Crystals that contain copper: elastic constant C33 and maximum zone-centre phonon frequency without LO shift

The table below lists the elastic constant C33 and maximum zone-centre phonon frequency without LO shift of 12 crystals that contain copper. All values were calculated with PET-OMat-S in UPET.

\begin{tabular}{lrrr}
\hline
crystal & structure & C33 (GPa) & max. phonon at Γ, no LO shift (cm⁻¹) \\
\hline
AlCuPt & P3m1 & 265.12 & 333 \\
AlCoCu & I4mm & 179.34 & 312 \\
Ni2CuIr3 & P3m1 & 370.43 & 264 \\
Ba2CuSe3 & P-6 & 62.25 & 239 \\
In4CuAu & P4/mmm & 83.25 & 150 \\
CoCu5 & R-3m & 120.48 & 257 \\
InCuAuSb & P3m1 & 117.61 & 191 \\
InCuSn & I4mm & 74.51 & 115 \\
In2CuAuSn4 & P-3m1 & 31.41 & 150 \\
FeNi3CuPt3 & P-4m2 & 268.66 & 251 \\
Al4NiCu3 & P4/mmm & 125.74 & 338 \\
CoCu3Ag & I4mm & 152.86 & 246 \\
\hline
\end{tabular}

A higher maximum zone-centre phonon frequency without LO shift mostly goes with a higher elastic constant C33 in this table, but not in every case. An exception to this tendency is formed by Al4NiCu3 and FeNi3CuPt3. The maximum zone-centre phonon frequency without LO shift of Al4NiCu3 is higher (338 cm⁻¹ against 251 cm⁻¹), yet its elastic constant C33 (125.74 GPa) is lower than that of FeNi3CuPt3 (268.66 GPa).

For the 3 crystals that contain nickel, the elastic constant C33 averages 254.94 GPa. The remaining crystals average 120.76 GPa. The lowest elastic constant C33 in this set, 31.41 GPa, belongs to In2CuAuSn4, and the highest elastic constant C33, 370.43 GPa, belongs to Ni2CuIr3.